Calculated longitudinal speed of sound, bulk modulus and minimum optical phonon frequency of crystals that contain strontium

Here 8 crystals that contain strontium are set out with their longitudinal speed of sound, bulk modulus and minimum optical phonon frequency. None of these figures is measured: each was computed with SevenNet-0 in SevenNet 0.13.0.

| crystal | structure | longitudinal speed of sound (km/s) | bulk modulus (GPa) | min. optical phonon at Γ (cm⁻¹) |
|---|---|---|---|---|
| Sr4GeSnO8 | C2/m | 5.7 | 107.30 | 42 |
| SrCaTa2O6 | Amm2 | 5.1 | 128.51 | 66 |
| Sr2GeTe3 | P-3m1 | 3.4 | 32.21 | -82 |
| SrCaRu2O6 | Imm2 | 6.0 | 157.93 | 43 |
| SrAs2H4O8 | P-1 | 4.3 | 35.73 | -457 |
| Cs2Sr2BrCl5 | I4/mmm | 3.3 | 20.36 | -47 |
| SrCa4O5 | C2/m | 7.0 | 95.94 | 124 |
| SrTi2PbO6 | Fm-3m | 6.6 | 165.99 | -155 |

As a general tendency, where the bulk modulus is higher, the longitudinal speed of sound is higher too. Compare SrCaTa2O6 with SrCa4O5: SrCaTa2O6 has the higher bulk modulus, 128.51 GPa as against 95.94 GPa, and yet its longitudinal speed of sound (5.1 km/s) is lower than that of SrCa4O5 (7.0 km/s). If we group together the 3 crystals that contain calcium, their bulk moduli average 127.46 GPa. The other crystals average 72.32 GPa. Before going further, check the phonon frequencies in the table for negative values. By convention these denote imaginary frequencies, which show that the structure is not stable as it stands.